Calculated longitudinal speed of sound, transverse speed of sound, lattice parameter c and elastic constant C44 for crystals of space group P4mm that contain nitrogen

The table below lists the longitudinal speed of sound, transverse speed of sound, lattice parameter c and elastic constant C44 of 11 crystals of space group P4mm that contain nitrogen, all calculated with PBEsol in the unnamed code.

```
crystal	longitudinal speed of sound (km/s)	transverse speed of sound (km/s)	c (Å)	C44 (GPa)
TiVCN	10.03	6.0	8.34	177.4
Ti3NbCN3	9.55	5.6	8.53	163.5
ZrTiNb2N4	8.36	4.7	8.78	107.1
Zr2TaWN2	4.85	2.5	9.53	45.4
TiTaNb2N4	7.40	3.9	8.79	97.2
HfTaNb2N4	6.61	3.5	8.94	90.7
HfTi3CN3	8.26	5.0	8.66	163.1
ZrHfTi2N4	7.78	4.5	8.74	137.4
ZrTi2NbN4	8.74	5.0	8.68	130.0
Nb2Cr2CN	8.17	4.6	7.22	126.3
ZrTi2TaN4	7.80	4.4	8.68	126.1
```

One trend stands out: when the elastic constant C44 is higher, the transverse speed of sound is in most cases higher too. Not every pair follows it. Compare ZrHfTi2N4 and ZrTiNb2N4: the elastic constant C44 of ZrHfTi2N4 is 137.4 GPa, that of ZrTiNb2N4 is 107.1 GPa, but for the transverse speed of sound we find 4.5 km/s for ZrHfTi2N4 and 4.7 km/s for ZrTiNb2N4, so the transverse speed of sound of ZrHfTi2N4 is lower. Splitting the table into two groups helps. Those that contain tantalum, 4 crystals in all, average 89.8 GPa in elastic constant C44, compared with 143.5 GPa for the rest. The highest elastic constant C44 belongs to TiVCN, at 177.4 GPa. At the other end sits Zr2TaWN2, whose elastic constant C44 of 45.4 GPa is the lowest in the table.